Elastic constants C13 of crystals that contain cadmium

We calculated elastic constants C13 for 8 crystals that contain cadmium. The method was r2SCAN+D3(BJ), and the program was GPAW 26.7.0. The mean atomic mass column is derived from the formula alone.

```json
[
  {"crystal": "CdI2 (P4_2/nmc)", "C13 (GPa)": 9.55, "mean atomic mass (u)": 122.1},
  {"crystal": "HgCdTe2 (P3m1)", "C13 (GPa)": 28.03, "mean atomic mass (u)": 142.1},
  {"crystal": "ZnCdTe2 (P3m1)", "C13 (GPa)": 28.56, "mean atomic mass (u)": 108.2},
  {"crystal": "ZnCd2Te2S (P3m1)", "C13 (GPa)": 35.10, "mean atomic mass (u)": 96.2},
  {"crystal": "CdSe (P6_3/mmc)", "C13 (GPa)": 36.43, "mean atomic mass (u)": 95.7},
  {"crystal": "CdS (wurtzite)", "C13 (GPa)": 47.89, "mean atomic mass (u)": 72.2},
  {"crystal": "CdSe (NiAs type)", "C13 (GPa)": 53.28, "mean atomic mass (u)": 95.7},
  {"crystal": "Cd2SeS (P-4m2)", "C13 (GPa)": 53.45, "mean atomic mass (u)": 84.0}
]
```

The elastic constant C13 ranges from 9.55 GPa for CdI2 to 53.45 GPa for Cd2SeS. As a tendency, a higher elastic constant C13 goes with a lower mean atomic mass. HgCdTe2 and CdI2 go against the tendency. The elastic constant C13 is higher for HgCdTe2, at 28.03 GPa against 9.55 GPa. Its mean atomic mass is still higher, at 142.1 u against 122.1 u.